Volume per atom, static permittivity, band gap and refractive index of crystals of space group C2

The table contains 11 crystals of space group C2. For each crystal it shows the volume per atom, static permittivity, band gap and refractive index, calculated with r2SCAN in the unnamed plane-wave code. Keep in mind that a calculated crystal is not necessarily one that can be made. Some of the crystals here exist only on paper.

```
crystal       volume per atom (Å³)  static relative permittivity  band gap (eV)  long-wavelength refractive index
Mg2Ge2As3P                   23.97                            12           1.46                             3.095
Mg2GeSnAs2P2                 24.78                            11           1.55                             3.007
CaMg5N4                      12.90                            14           1.64                             2.381
Al2Ga4As3P3                  21.53                            11           1.73                             3.069
Al4GaInAs2P4                 22.05                            11           1.76                             2.899
Ge2Se3S                      27.24                             9           2.12                             2.493
Sn2SeS3                      29.92                             9           2.13                             2.304
Ge2SeS3                      25.27                             8           2.59                             2.367
Mg3ZnSe2S2                   23.57                             7           3.24                             2.101
SiGeSn2O8                    15.99                             6           3.37                             1.688
TiSi2GeO8                    15.81                             5           4.96                             1.602
```

TiSi2GeO8 has the largest band gap, 4.96 eV. Mg2Ge2As3P has the smallest, 1.46 eV. The table shows a tendency for the band gap to decrease as the static permittivity increases. Some crystals do not fit this tendency.

CaMg5N4 and Mg2Ge2As3P do not follow this tendency. CaMg5N4 has the higher static permittivity (14 against 12), but its band gap is larger (1.64 eV against 1.46 eV). Averaged over the 4 crystals that contain phosphorus, the band gap is 1.62 eV. Averaged over the rest, it is 2.86 eV.